## Table: mean nearest-neighbour distance and density of crystals of space group Pm-3m

The table below lists the mean nearest-neighbour distance and density of 8 crystals of space group Pm-3m, all calculated with MACE-MPA-0 in MACE 0.3.16.

```
crystal   mean nearest-neighbour distance (Å)  density (g/cm³)
Si                                     2.5177            2.922
S                                      2.5863            3.077
Mg3SnSe4                               2.8416            4.591
Ba4SO3                                 2.9345            5.170
Zr4CN3                                 2.3132            7.025
MnCd3O4                                2.3607            7.198
Ag3IO                                  2.5057            7.815
ZrTa3C4                                2.2623           12.228
```

Crystals with a larger mean nearest-neighbour distance mostly had a lower density. Against this tendency, the density of Ba4SO3 (5.170 g/cm³) was higher than that of Si (2.922 g/cm³), even though Ba4SO3 had the larger mean nearest-neighbour distance (2.9345 Å against 2.5177 Å).

Of the crystals in the table, ZrTa3C4 had the highest density (12.228 g/cm³) and Si the lowest density (2.922 g/cm³). Similar mean nearest-neighbour distance did not mean similar density here. For Si and Ag3IO the mean nearest-neighbour distance was 2.5177 Å and 2.5057 Å, while the density was 2.922 g/cm³ and 7.815 g/cm³.